## Point defects in crystals that contain bismuth: calculated outward shift of the neighbours, maximum shift of a host atom and defect formation energy

The following table contains calculated values of the outward shift of the neighbours, maximum shift of a host atom and defect formation energy for 13 point defects in crystals that contain bismuth. The calculations were performed in GPAW with PBE.

```
crystal    crystal structure                                                                      defect  mean outward shift of neighbours (Å)  max. shift of a host atom (Å)  defect formation energy (eV)
La2TiBiO6                 R3                                  La vacancy (site 2 of 2), cell of 29 atoms                                  0.35                            1.4                         3.855
BiFeO3                   R3c                                                Fe vacancy, cell of 29 atoms                                  0.23                            0.3                         2.969
Bi2SeO2               I4/mmm                                                Bi vacancy, cell of 24 atoms                                  0.18                            0.2                         3.965
NaBiBr2F2               P4mm  Br-on-Na antisite, +2% biaxial strain in the (001) plane, cell of 24 atoms                                  0.18                            0.3                         5.231
Bi2Te2Se                   –                                  Bi-on-Se antisite, sheet, cell of 35 atoms                                  0.09                            0.2                         1.926
KBiF6                   Ia-3                                                 K vacancy, cell of 31 atoms                                  0.07                            0.1                         7.814
SnBiSbTe4                  –                                  Bi-on-Sb antisite, sheet, cell of 28 atoms                                  0.06                            0.1                        −0.278
BiSbS3                     –                                         Sb vacancy, sheet, cell of 19 atoms                                  0.00                            0.4                         3.055
Sc2GaBi3               P-6m2                                  Bi vacancy (7-fold site), cell of 23 atoms                                 −0.02                            0.4                         0.929
AgBiS2                  R-3m                                         Ag-on-Bi antisite, cell of 28 atoms                                 −0.05                            0.4                         1.386
LiBiSe2                 R-3m                                         Se-on-Bi antisite, cell of 28 atoms                                 −0.18                            0.2                         2.563
Ga2BiAs                P-4m2                                         As-on-Bi antisite, cell of 32 atoms                                 −0.19                            0.2                        −0.722
TlBiSe2                 R-3m                                         Bi-on-Tl antisite, cell of 28 atoms                                 −0.19                            0.2                         1.343
```

In general, crystals with a larger outward shift of the neighbours also have a higher defect formation energy, although the relation is not strict. The tendency is not followed by the Fe vacancy in BiFeO3 and the K vacancy in KBiF6. Here the Fe vacancy in BiFeO3 has the larger outward shift of the neighbours, 0.23 Å compared with 0.07 Å, while its defect formation energy of 2.969 eV is lower than the value of 7.814 eV for the K vacancy in KBiF6. Of the crystals in the table, the K vacancy in KBiF6 has the highest defect formation energy, at 7.814 eV, and the As-on-Bi antisite in Ga2BiAs has the lowest, at −0.722 eV.

Only neutral defects are considered here. Atoms added or removed are exchanged with the pure elements.